For 6 crystals that contain chlorine, the effective electron mass and minimum direct gap were calculated with PBE+D3, using CP2K, and are listed in the table. The structures used here come from an earlier relaxation with PBE.

| crystal | structure | electron mass (mₑ) | minimum direct gap (eV) |
|---|---|---|---|
| Cs2NaAuCl6 | I4/mmm | 1.799 | 1.13 |
| K4I3Cl | Pm-3m | 0.368 | 4.05 |
| Na2Ag2BrCl3 | Pmm2 | 0.336 | 2.28 |
| Ag4I3Cl | Pm-3m | 0.297 | 2.10 |
| Li2Ag2BrCl3 | Pmm2 | 0.368 | 2.46 |
| Na4I3Cl | Pm-3m | 0.306 | 3.78 |

The minimum direct gap does not follow the effective electron mass in any clear way across this set.

The calculations do not settle whether these crystals can all be made, and some are purely hypothetical.